Listed below are 7 crystals of three elements with their volume per atom, formation energy, density and density of states near the Fermi level, each worked out in SIESTA with PBE.

| crystal | structure | volume per atom (Å³) | formation energy (eV/atom) | density (g/cm³) | DOS within 0.2 eV of the Fermi level (states/eV per atom) |
|---|---|---|---|---|---|
| Ti2CoPt | P4/mmm | 14.543 | -0.5767 | 9.983 | 1.347 |
| CuSnO3 | R-3 | 11.947 | -0.9753 | 6.401 | 0.510 |
| AuPdSn | I4/mmm | 19.667 | -0.2650 | 11.880 | 0.460 |
| HfNiGe | P4/nmm | 15.787 | -0.6662 | 10.862 | 0.446 |
| ZnGa2Pt | P-3m1 | 18.154 | -0.3482 | 9.145 | 0.446 |
| Ta2Si3C5 | R3m | 12.117 | -0.0473 | 6.937 | 0.274 |
| BeSiN2 | P-6m2 | 9.742 | -0.2315 | 2.775 | 0.128 |

On the whole, crystals with a higher formation energy have a lower density of states near the Fermi level, though not every pair follows this. Not all crystals follow this pattern. The formation energy is higher for AuPdSn (-0.2650 eV/atom) than for HfNiGe (-0.6662 eV/atom), whereas the density of states near the Fermi level of AuPdSn (0.460 states/eV per atom) is higher than that of HfNiGe (0.446 states/eV per atom). Of all the crystals in the table, Ta2Si3C5 has the highest formation energy at -0.0473 eV/atom, while CuSnO3 has the lowest formation energy at -0.9753 eV/atom.

PBE usually gives volumes slightly larger than measured, and so densities slightly too low.